The following table gives calculated values of longitudinal speed of sound, Poisson's ratio, minimum optical phonon frequency and transverse speed of sound for 10 crystals of space group Cm. All calculations used MACE-MPA-0 and were run in MACE.

<table>
<tr><th>crystal</th><th>longitudinal speed of sound (km/s)</th><th>Poisson's ratio</th><th>min. optical phonon at Γ (cm⁻¹)</th><th>transverse speed of sound (km/s)</th></tr>
<tr><td>Mg3Zn2CdO6</td><td>6.7</td><td>0.30</td><td>63.08</td><td>3.6</td></tr>
<tr><td>Y2TiSiO7</td><td>6.5</td><td>0.34</td><td>107.85</td><td>3.2</td></tr>
<tr><td>In2SiGeO7</td><td>6.2</td><td>0.32</td><td>96.10</td><td>3.2</td></tr>
<tr><td>La3ScO6</td><td>5.4</td><td>0.33</td><td>67.79</td><td>2.7</td></tr>
<tr><td>CrFeCo2N4</td><td>4.7</td><td>0.30</td><td>53.99</td><td>2.5</td></tr>
<tr><td>Ti2CuW2</td><td>4.5</td><td>0.32</td><td>99.58</td><td>2.3</td></tr>
<tr><td>MgCu2SiSe3S</td><td>4.6</td><td>0.34</td><td>65.86</td><td>2.2</td></tr>
<tr><td>AlSbP2</td><td>4.2</td><td>0.31</td><td>44.94</td><td>2.2</td></tr>
<tr><td>AlGa2InSb4</td><td>3.9</td><td>0.29</td><td>41.60</td><td>2.1</td></tr>
<tr><td>Al2Ga3InSb6</td><td>2.9</td><td>0.31</td><td>38.15</td><td>1.5</td></tr>
</table>

A higher minimum optical phonon frequency mostly goes with a higher Poisson's ratio in this table. An exception: Ti2CuW2 has a higher minimum optical phonon frequency than MgCu2SiSe3S (99.58 cm⁻¹ and 65.86 cm⁻¹), but the Poisson's ratio of Ti2CuW2, 0.32, is lower than that of MgCu2SiSe3S, 0.34. Likewise, Mg3Zn2CdO6 has a higher minimum optical phonon frequency than AlSbP2, 63.08 cm⁻¹ against 44.94 cm⁻¹, while the Poisson's ratio of Mg3Zn2CdO6 is lower than that of AlSbP2, 0.30 against 0.31. Reading down the minimum optical phonon frequency column, the highest value is that of Y2TiSiO7, 107.85 cm⁻¹, and the lowest value is that of Al2Ga3InSb6, 38.15 cm⁻¹.